# Point defects in crystals that contain tantalum: density of states near the Fermi level and distance to the site's neighbours

PBEsol calculations in VASP 6.6.1 gave the density of states near the Fermi level and distance to the site's neighbours listed here for 16 point defects in crystals that contain tantalum.

| crystal | crystal structure | defect | DOS within 0.4 eV of the Fermi level (states/eV per atom) | mean distance to neighbours (Å) |
|---|---|---|---|---|
| TiTaAl2 | Pmmm | Nb-doped, cell of 32 atoms | 0.652 | 2.838 |
| TaNbAl12Mo2 | Pmmm | 4.17% Ni | 0.352 | 2.740 |
| TaCo3 | Cu3Au type | Nb-doped, cell of 32 atoms | 1.076 | 2.535 |
| TaMo3N4 | P-6m2 | Bi-doped, cell of 32 atoms | 0.385 | 2.399 |
| TiTa2NbCo8 | P3m1 | 12.5% Al | 1.308 | 2.371 |
| TaNbN2 | P-6m2 | P-doped, cell of 36 atoms | 0.218 | 2.333 |
| Ta3Nb3C2N | P3 | 16.7% S | 0.357 | 2.326 |
| HfTa2NbN4 | P-6m2 | Zr-doped, cell of 32 atoms | 0.234 | 2.258 |
| ZrTa4C5 | R-3m | 5% B | 0.292 | 2.254 |
| Ta3Nb2C5 | C2/m | 11.1% Hf | 0.328 | 2.251 |
| TaNbC | P3m1 | Hf-doped, cell of 27 atoms | 0.445 | 2.240 |
| TaW3C4 | Pmm2 | B-doped, cell of 32 atoms | 0.387 | 2.233 |
| ScTaC2 | R-3m | Nb-doped, cell of 28 atoms | 0.163 | 2.217 |
| TaNbN | P31m | C-doped, cell of 27 atoms | 0.366 | 2.150 |
| TiTa4VC4 | C2/m | 25% Mo | 0.379 | 2.085 |
| TaSiC2 | P6_3mc | 25% N | 0.501 | 1.986 |

The largest distance to the site's neighbours belongs to Nb-doped TiTaAl2 (2.838 Å), the smallest to TaSiC2 with 25% N (1.986 Å). Here density of states near the Fermi level and distance to the site's neighbours vary without a clear connection. Averaged over the 8 crystals that contain carbon, the distance to the site's neighbours is 2.199 Å, against 2.453 Å for the remainder.